# Calculated mean nearest-neighbour distance and density of crystals of space group Pm that contain silicon

For 10 crystals of space group Pm that contain silicon, the mean nearest-neighbour distance and density were calculated with AM05, using SIESTA. The results are given in the table below.

| crystal | mean nearest-neighbour distance (Å) | density (g/cm³) |
|---|---|---|
| HfSiGe3SnN8 | 1.8510 | 5.80 |
| CoNi3Si2Ge2 | 2.2994 | 7.33 |
| CoNi3SiGe3 | 2.3131 | 7.88 |
| Ni3PtSi2Ge2 | 2.3279 | 8.96 |
| CoPt3Si4 | 2.3558 | 11.27 |
| CoPt3SiGe3 | 2.4122 | 12.31 |
| CoPd3SiGe3 | 2.4128 | 8.80 |
| Pd3PtSi2Ge2 | 2.4630 | 9.68 |
| Si4GeSn3 | 2.4910 | 4.34 |
| ZrTiW2Si4 | 2.5114 | 8.68 |

The largest mean nearest-neighbour distance in the table belongs to ZrTiW2Si4 (2.5114 Å), and the smallest belongs to HfSiGe3SnN8 (1.8510 Å). There is no clear connection between the density and the mean nearest-neighbour distance of these crystals.